Formation energy, effective hole mass and band gap of crystals of space group Cm that contain oxygen

Below are formation energy, effective hole mass and band gap for 8 crystals of space group Cm that contain oxygen. These are calculated values, obtained with PBE in VASP 6.6.1. The atomic mass column is taken from the formula. It was not calculated.

```json
[
  {"crystal": "CsLaZrHfO6", "formation energy (eV/atom)": -3.193, "hole mass (mₑ)": 1.44, "band gap (eV)": 3.1, "mean atomic mass (u)": 63.8},
  {"crystal": "ZrHfSiGeO8", "formation energy (eV/atom)": -2.731, "hole mass (mₑ)": 4.55, "band gap (eV)": 3.7, "mean atomic mass (u)": 41.5},
  {"crystal": "Ti2SnPb3O9", "formation energy (eV/atom)": -2.020, "hole mass (mₑ)": 0.67, "band gap (eV)": 2.2, "mean atomic mass (u)": 65.3},
  {"crystal": "HfSiN2O", "formation energy (eV/atom)": -1.794, "hole mass (mₑ)": 1.44, "band gap (eV)": 3.2, "mean atomic mass (u)": 50.1},
  {"crystal": "ZrSiN2O", "formation energy (eV/atom)": -1.726, "hole mass (mₑ)": 1.40, "band gap (eV)": 2.8, "mean atomic mass (u)": 32.7},
  {"crystal": "TiSiN2O", "formation energy (eV/atom)": -1.707, "hole mass (mₑ)": 1.40, "band gap (eV)": 2.0, "mean atomic mass (u)": 24.0},
  {"crystal": "Zn5CdO6", "formation energy (eV/atom)": -1.348, "hole mass (mₑ)": 0.31, "band gap (eV)": 0.4, "mean atomic mass (u)": 44.6},
  {"crystal": "ZnSn5O6", "formation energy (eV/atom)": -1.247, "hole mass (mₑ)": 0.93, "band gap (eV)": 1.2, "mean atomic mass (u)": 62.9}
]
```

The effective hole mass ranges from 0.31 mₑ for Zn5CdO6 to 4.55 mₑ for ZrHfSiGeO8. In most cases, the crystal with the larger effective hole mass also has the larger band gap. Compare TiSiN2O with Ti2SnPb3O9. The effective hole mass is 1.40 mₑ for TiSiN2O and 0.67 mₑ for Ti2SnPb3O9. The band gap is 2.0 eV for TiSiN2O and 2.2 eV for Ti2SnPb3O9, so TiSiN2O has the smaller band gap despite its larger effective hole mass. The mean effective hole mass is 2.48 mₑ for crystals that contain hafnium, of which there are 3. For the rest it is 0.94 mₑ.